Calculated band gap, electron affinity and ionisation energy across sheets that contain antimony

We run VASP with HSE06 on 13 sheets that contain antimony and report their calculated band gap, electron affinity and ionisation energy in the table. The structures come from a prior relaxation with PBE.

\begin{tabular}{lrrr}
\hline
crystal & band gap (eV) & electron affinity (eV) & ionisation energy (eV) \\
\hline
BiSbBr6 & 3.264 & 4.203 & 7.47 \\
BiSbI6 & 2.907 & 3.940 & 6.85 \\
BiSbSeS2 & 1.172 & 5.008 & 6.18 \\
Bi3Sb3Se5S4 & 1.154 & 4.934 & 6.09 \\
Bi4Sb2Te3Se6 & 1.322 & 4.750 & 6.07 \\
Sb2SeS2 & 2.565 & 3.463 & 6.03 \\
BiSb5Te3Se6 & 1.228 & 4.707 & 5.93 \\
Ge2Sb2S5 & 0.994 & 4.796 & 5.79 \\
Bi3SbTe3Se3 & 0.907 & 4.792 & 5.70 \\
InSbSe3 & 0.617 & 5.047 & 5.66 \\
SbN & 2.640 & 2.820 & 5.46 \\
BiSb3Te6 & 1.069 & 4.369 & 5.44 \\
MnSb2Te2Se2 & 1.047 & 4.373 & 5.42 \\
\hline
\end{tabular}

The table places BiSbBr6 at the top in band gap, with 3.264 eV, and InSbSe3 at the bottom, with 0.617 eV. Crystals with a larger band gap mostly have a smaller electron affinity. BiSbSeS2 and Bi3SbTe3Se3 run against this tendency: BiSbSeS2 has the larger band gap of the two (1.172 eV against 0.907 eV), yet its electron affinity, 5.008 eV, is larger than that of Bi3SbTe3Se3, 4.792 eV. The mean band gap reaches 1.252 eV among the 8 crystals that contain selenium and 2.175 eV among the rest.